## Calculated maximum atomic spin moment and maximum shift of a host atom of point defects in crystals that contain cobalt

For 10 point defects in crystals that contain cobalt, maximum atomic spin moment and maximum shift of a host atom were calculated with the unnamed code at the PBEsol level, and the results are collected below.

```
crystal,crystal structure,defect,max. spin moment of an atom (μB),max. shift of a host atom (Å)
Al2CoAg,P4/mmm,"Co vacancy, cell of 31 atoms",0.5,0.092
Al6CoNiRu4,Cmmm,"Al vacancy (8-fold site), cell of 35 atoms",0.8,0.133
Co3CuN,Pm-3m,"N vacancy, cell of 34 atoms",1.5,0.113
CoNi3Si4,Pm,"Co-on-Si antisite (site 1 of 4), cell of 32 atoms",1.6,0.175
FeCo8Ni3,P-31m,"Co-on-Ni antisite (site 2 of 2), cell of 36 atoms",2.4,0.008
TiCoF6,Fm-3m,"F vacancy, cell of 31 atoms",2.5,0.203
Fe2Co3Cu3,P4mm,"Fe-on-Cu antisite (next to 2 Co, 6 Cu and 4 Fe), cell of 32 atoms",2.6,0.031
FeCoNi6,P4/mmm,"Co-on-Ni antisite (next to 4 Fe and 8 Ni), cell of 32 atoms",2.8,0.012
GaFe3Co4,P4/mmm,"Ga-on-Fe antisite (site 3 of 3), cell of 32 atoms",2.8,0.026
Fe4Co3Rh,P4/mmm,"Rh vacancy, cell of 31 atoms",2.8,0.156
```

No clear connection between maximum atomic spin moment and maximum shift of a host atom appears in these results. At 0.203 Å, the maximum shift of a host atom of the F vacancy in TiCoF6 is the largest in the set, while the Co-on-Ni antisite in FeCo8Ni3 comes lowest with 0.008 Å. Averaged over the 5 crystals that contain iron, the maximum shift of a host atom is 0.047 Å, compared with 0.143 Å for all others.